This table covers lattice parameter a and density for 9 crystals with the zinc-blende structure that contain antimony. The numbers come from calculations. They were run in MACE 0.3.16 with MACE-MPA-0. The mean atomic mass comes straight from the chemical formula. It is not part of the calculations.

\begin{tabular}{lrrr}
\hline
crystal & a (Å) & mean atomic mass (u) & density (g/cm³) \\
\hline
PdSb & 6.000 & 114.1 & 7.017 \\
NiSb & 5.734 & 90.2 & 6.358 \\
BiSb & 7.175 & 165.4 & 5.948 \\
BSb & 5.301 & 66.3 & 5.910 \\
InSb & 6.611 & 118.3 & 5.438 \\
GaSb & 6.203 & 95.7 & 5.328 \\
GeSb & 6.453 & 97.2 & 4.806 \\
CrSb & 6.231 & 86.9 & 4.771 \\
AlSb & 6.208 & 74.4 & 4.128 \\
\hline
\end{tabular}

The mean atomic mass and the lattice parameter a tend to rise together. A higher mean atomic mass usually comes with a larger lattice parameter a. Some crystals may not follow. PdSb and CrSb break this trend. PdSb has the higher mean atomic mass of the two, 114.1 u against 86.9 u. Yet its lattice parameter a is smaller: 6.000 Å against 6.231 Å. BiSb has the largest lattice parameter a in the table, at 7.175 Å. BSb has the smallest, at 5.301 Å.